This table holds the density, net spin moment per atom and formation energy of 19 crystals of space group P4/mmm. The numbers come from PBEsol calculations run in the unnamed plane-wave code.

```
crystal    density (g/cm³)  net moment per atom (μB)  formation energy (eV/atom)
Mn5Ni4Pt             9.484                      2.15                        0.00
RbFeBr4              3.750                      0.00                       -0.93
La2TiFeO6            6.963                      0.14                       -2.91
Ga2CoNi              9.138                      0.04                       -0.37
Ba2MnCrO6            6.766                      0.50                       -2.33
Mn2ZnPd              8.562                      0.00                        0.03
Fe4CoPt5            15.665                      1.51                       -0.17
CoNiPt4             18.237                      0.68                       -0.08
Mg2CdFeO4            5.053                      0.37                       -1.27
Sr2TiCrO6            5.437                      0.20                       -2.87
Sr2TiFeO6            5.507                      0.33                       -2.67
CoCu4Ru              8.360                      0.49                        0.85
VPb2BiO6             9.120                      0.10                       -1.37
Co2NiSn              9.879                      0.53                        0.01
CsFeBr4              4.083                      0.00                       -0.98
KFeBr4               3.400                      0.00                       -0.89
FeNi                 8.836                      1.58                       -0.05
Fe6AgPt             10.547                      2.00                        0.16
NaFeBr4              3.318                      0.00                       -0.73
```

- The mean net spin moment per atom is 1.58 μB for the 4 crystals that contain platinum. It is 0.29 μB for the remaining crystals.
- As a rule, a larger net spin moment per atom comes with a higher density. There may be exceptions.
- Take Ba2MnCrO6 and Ga2CoNi. The net spin moment per atom of Ba2MnCrO6 is larger (0.50 μB vs. 0.04 μB), but its density is lower (6.766 g/cm³ vs. 9.138 g/cm³). This goes against the trend.